For 10 films with (11-20) faces, we calculated the surface energy, band gap, ionisation energy and electron affinity with r2SCAN in the unnamed code, and the results are collected in the table below.

```
crystal,crystal structure,film,surface energy (J/m²),band gap (eV),ionisation energy (eV),electron affinity (eV)
NaTaO3(11-20),R3c,8.2 Å,1.4,3.4,6.825,3.4
MgCdTe2(11-20),P3m1,4.6 Å,0.3,3.1,6.065,3.0
ZnCdO2(11-20),P3m1,16.8 Å,0.8,0.8,5.631,4.9
GaAlAs2(11-20),P3m1,8.0 Å,0.7,1.8,5.618,3.8
KSrCO3F(11-20),P-6m2,5.2 Å,0.5,4.2,5.501,1.3
GaInAs2(11-20),P3m1,10.4 Å,0.5,1.3,5.253,4.0
ZnTe(11-20),P6_422,9.2 Å,0.4,0.9,4.945,4.1
Si2GeC(11-20),P3m1,8.6 Å,0.3,0.3,4.798,4.5
InCuO2(11-20),R-3m,6.7 Å,1.0,0.5,4.644,4.1
AlGaBi2(11-20),P3m1,11.2 Å,0.4,0.6,4.537,3.9
```

At 6.825 eV, the ionisation energy of NaTaO3(11-20) is the highest in the table. That of AlGaBi2(11-20), 4.537 eV, is the lowest. Across the table, band gap and ionisation energy broadly rise together. One departure from this trend involves KSrCO3F(11-20) and MgCdTe2(11-20): although the band gap of KSrCO3F(11-20) is larger (4.2 eV versus 3.1 eV), its ionisation energy, 5.501 eV, is lower than that of MgCdTe2(11-20), 6.065 eV.